The table lists the elastic constant C33, mean nearest-neighbour distance, elastic constant C44 and density of 9 crystals of three elements. All values were calculated with PBE in VASP.

| crystal | structure | C33 (GPa) | mean nearest-neighbour distance (Å) | C44 (GPa) | density (g/cm³) |
|---|---|---|---|---|---|
| SiSb2O7 | P6_3/m | 110 | 1.83 | 19.32 | 4.200 |
| ZrSi5C6 | P31m | 380 | 1.91 | 119.68 | 3.708 |
| TiMoN2 | P6_3/mmc | 741 | 2.16 | 213.81 | 7.188 |
| Fe3RuSi4 | R3 | 419 | 2.30 | 120.96 | 6.798 |
| MgZn4S5 | R3m | 126 | 2.37 | 23.74 | 3.571 |
| CdPbF4 | P4/mmm | 140 | 2.44 | 8.47 | 6.958 |
| CdHg2Se3 | P3m1 | 71 | 2.70 | 12.09 | 6.808 |
| ZrSiTe | P4/nmm | 20 | 2.79 | 23.20 | 5.913 |
| Na3Ag2Cl5 | R-3m | 42 | 2.82 | 7.11 | 3.389 |

Crystals with a higher elastic constant C44 mostly have a higher elastic constant C33 as well. Compare ZrSiTe with CdPbF4. ZrSiTe has the higher elastic constant C44 of the two, 23.20 GPa against 8.47 GPa. Its elastic constant C33 is still lower, 20 GPa against 140 GPa. This pair is an exception. Sorted by elastic constant C44, the table starts with Na3Ag2Cl5 at 7.11 GPa. It ends with TiMoN2 at 213.81 GPa.